# Calculated volume per atom and density for crystals of space group R-3m that contain oxygen

Below are 16 crystals of space group R-3m that contain oxygen. Their volume per atom and density come from PBE calculations carried out in the unnamed code. Unlike the other columns, the mean atomic mass comes directly from the formula, not from the calculations.

| crystal | volume per atom (Å³) | density (g/cm³) | mean atomic mass (u) |
|---|---|---|---|
| BiO5 | 14.89 | 5.4 | 48.16 |
| Al3O2 | 14.48 | 2.6 | 22.59 |
| MnO | 11.46 | 5.1 | 35.47 |
| Be3Cd2O3 | 13.96 | 4.5 | 37.48 |
| Ga2InO | 22.23 | 5.0 | 67.57 |
| Zr3SiO | 16.99 | 6.2 | 63.55 |
| Mg2SO | 13.61 | 2.9 | 24.17 |
| Sn2Te3O | 29.96 | 5.9 | 106.04 |
| CaBe2O3 | 15.46 | 1.9 | 17.68 |
| La3Hf2O3 | 20.93 | 8.1 | 102.71 |
| Mg2SnO3 | 11.82 | 5.0 | 35.89 |
| NiO | 9.21 | 6.7 | 37.35 |
| Cd3TeO2 | 30.93 | 4.4 | 82.80 |
| Mg3Zn2O | 15.89 | 3.8 | 36.61 |
| BaZrO2 | 22.57 | 4.8 | 65.14 |
| Bi2Te2O3 | 22.89 | 7.5 | 103.02 |

La3Hf2O3 has the highest density in the table, 8.1 g/cm³, and CaBe2O3 the lowest, 1.9 g/cm³. A higher mean atomic mass tends to go with a higher density in this table.

For Cd3TeO2 and NiO, the mean atomic mass is 82.80 u and 37.35 u, and the density is 4.4 g/cm³ and 6.7 g/cm³. Here the crystal with the higher mean atomic mass has the lower density, against the tendency. More room per atom makes Cd3TeO2 less dense than NiO. The volume per atom is 30.93 Å³ for Cd3TeO2 and 9.21 Å³ for NiO, and this more than offsets the higher mean atomic mass of Cd3TeO2.